**Data set on crystals that contain gallium, with band gaps**

For 10 crystals that contain gallium, band gaps were calculated with rSCAN in VASP 6.6.1 and are given in the table. These calculations used structures relaxed previously with PBE+D3(BJ). Unlike the other columns, the mean atomic mass followed directly from the formula.

| crystal | structure | mean atomic mass (u) | band gap (eV) |
|---|---|---|---|
| Ga4PN3 | Imm2 | 44.0 | 0.6 |
| GaTe | P6_3/mmc | 98.7 | 0.2 |
| NbGaTe4 | P2/m | 112.2 | 0.0 |
| GaSe | P6_3/mmc | 74.3 | 1.3 |
| GaS | P6_3/mmc | 50.9 | 1.8 |
| AlGaIn2Se6 | Cm | 80.0 | 1.3 |
| GaSbN2 | P3m1 | 54.9 | 0.0 |
| Ga2Te3 | R-3m | 104.4 | 0.0 |
| GaTlSeS | R3m | 96.3 | 0.3 |
| GaCuSb2Te5 | P3m1 | 112.8 | 0.0 |

In most pairs of crystals, the one with the larger band gap had the lower mean atomic mass. Against this tendency, GaTlSeS had a larger band gap than GaSbN2 (0.3 eV and 0.0 eV) but a higher mean atomic mass (96.3 u and 54.9 u). With one element moving down its group, as in GaS 1.8 eV, GaSe 1.3 eV, GaTe 0.2 eV, the band gap fell every time.